Survey of formation energy, density, lattice parameter c and mean nearest-neighbour distance in crystals of space group R-3c that contain oxygen

We ran MACE-MPA-0+D3(BJ) calculations in MACE for 7 crystals of space group R-3c that contain oxygen. The table gives the resulting formation energy, density, lattice parameter c and mean nearest-neighbour distance for each of them.

| crystal | formation energy (eV/atom) | density (g/cm³) | c (Å) | mean nearest-neighbour distance (Å) |
|---|---|---|---|---|
| AlBiO3 | -2.3205 | 8.6 | 13.03 | 2.02 |
| LaGaO3 | -2.9478 | 7.2 | 13.34 | 2.07 |
| GaInO3 | -1.8458 | 7.0 | 13.28 | 2.01 |
| LaAlO3 | -3.5835 | 6.5 | 13.10 | 2.02 |
| YAlO3 | -3.5489 | 5.4 | 12.65 | 1.96 |
| Y2O3 | -3.7464 | 5.1 | 15.15 | 2.24 |
| ScAlO3 | -3.4286 | 4.2 | 12.46 | 1.91 |

Sorting the table by lattice parameter c shows that the mean nearest-neighbour distance mostly increases along with it, in the sense that a larger lattice parameter c tends to go with a larger mean nearest-neighbour distance. An exception to this trend shows up with GaInO3 and AlBiO3. Although GaInO3 has the larger lattice parameter c of the two (13.28 Å against 13.03 Å), its mean nearest-neighbour distance is smaller, at 2.01 Å against 2.02 Å. Among these crystals, Y2O3 has the largest lattice parameter c, at 15.15 Å, while ScAlO3 has the smallest lattice parameter c, at 12.46 Å.